### On the minimum direct gap and mean nearest-neighbour distance of crystals of three elements

In this table you will find 12 crystals of three elements. I computed their minimum direct gap and mean nearest-neighbour distance with r2SCAN, running the unnamed code.

```
crystal   structure  minimum direct gap (eV)  mean nearest-neighbour distance (Å)
LiInSe2      Pna2_1                     2.17                                 2.56
CsAuBr3      I4/mmm                     0.71                                 2.76
Sn2Sb2O7      Fd-3m                     2.68                                 2.12
NbBiO4       I4_1/a                     3.46                                 1.97
AgBiO2         C2/c                     1.84                                 2.21
MgCd3O4        P3m1                     0.55                                 2.11
Tl2PbO3        Cmcm                     0.44                                 2.25
Al4GaN5        R-3m                     4.90                                 2.03
Ca5ZnO6        Amm2                     2.89                                 2.20
Mg3Al2N4       C2/c                     3.47                                 1.97
BaZrS3     P6_3/mmc                     0.28                                 2.74
TiGeO4       P6_3mc                     4.86                                 1.74
```

Of the crystals in the table, CsAuBr3 has the largest mean nearest-neighbour distance (2.76 Å) and TiGeO4 the smallest (1.74 Å). On the whole, crystals with a larger mean nearest-neighbour distance have a smaller minimum direct gap, though the rule is not strict. Not every pair fits. For LiInSe2 and MgCd3O4 the mean nearest-neighbour distance is 2.56 Å and 2.11 Å, the minimum direct gap 2.17 eV and 0.55 eV, so LiInSe2 has the larger minimum direct gap in spite of its larger mean nearest-neighbour distance. The mean nearest-neighbour distance hardly separates Sn2Sb2O7 from MgCd3O4, at 2.12 Å and 2.11 Å, while the minimum direct gap does, at 2.68 eV and 0.55 eV.